Worked example: change in volume per atom, distance to the site's neighbours and substitution energy of point defects in crystals that contain manganese

The table below lists the change in volume per atom, distance to the site's neighbours and substitution energy of 17 point defects in crystals that contain manganese, all calculated with SevenNet-l3i5 in SevenNet 0.13.0.

| crystal | crystal structure | defect | change in volume (%) | mean distance to neighbours (Å) | substitution energy (eV) |
|---|---|---|---|---|---|
| MnZnNi6 | P4/mmm | Al-doped, cell of 32 atoms | -0.26 | 2.5126 | -1.2 |
| Hf2Mn | Fd-3m | Co-doped, cell of 24 atoms | -0.22 | 2.8960 | -0.3 |
| MnNi6Pt | Fm-3m | Fe-doped, cell of 32 atoms | -0.11 | 2.5293 | -0.1 |
| MnPt3 | Cu3Au type | Al-doped, cell of 32 atoms | 0.23 | 2.7692 | -1.0 |
| MnGaCo2 | Heusler | Ni-doped, cell of 32 atoms | 0.27 | 2.5040 | 0.0 |
| MnAlFe2 | Heusler | W-doped, cell of 32 atoms | 0.50 | 2.5138 | -0.2 |
| Mn2GaTlCo4 | R-3m | Li-doped, cell of 32 atoms | 0.56 | 2.7475 | 0.5 |
| BaMn2P2 | I4/mmm | As-doped, cell of 25 atoms | 0.99 | 2.3700 | 0.6 |
| MnS | R-3m | Se-doped, cell of 28 atoms | 1.54 | 2.6700 | 0.4 |
| Mg2MnSe3 | Immm | Sb-doped, cell of 36 atoms | 1.63 | 2.8042 | 2.4 |
| Li2MnCoP2 | P-4m2 | Zn-doped, cell of 48 atoms | 1.65 | 2.4659 | 0.7 |
| CsMn2P2 | I4/mmm | Te-doped, cell of 25 atoms | 1.94 | 2.5428 | 0.7 |
| MnCdTe2 | Cmmm | I-doped, cell of 32 atoms | 2.17 | 3.1720 | -0.2 |
| MnCo2Si | Heusler | Sn-doped, cell of 32 atoms | 2.56 | 2.5765 | 1.5 |
| MnCu2SnS4 | I-42m | Cd-doped, cell of 32 atoms | 2.67 | 2.5473 | -0.3 |
| MnB2 | P6/mmm | Mg-doped, cell of 24 atoms | 3.70 | 2.3658 | 0.4 |
| Mn3SnC | Pm-3m | Cl-doped, cell of 35 atoms | 6.33 | 2.1879 | 1.9 |

Knowing the distance to the site's neighbours of a crystal here tells us little about its substitution energy.

We treat the defects as neutral, and the defect energies are given for exchange of atoms with the pure elements.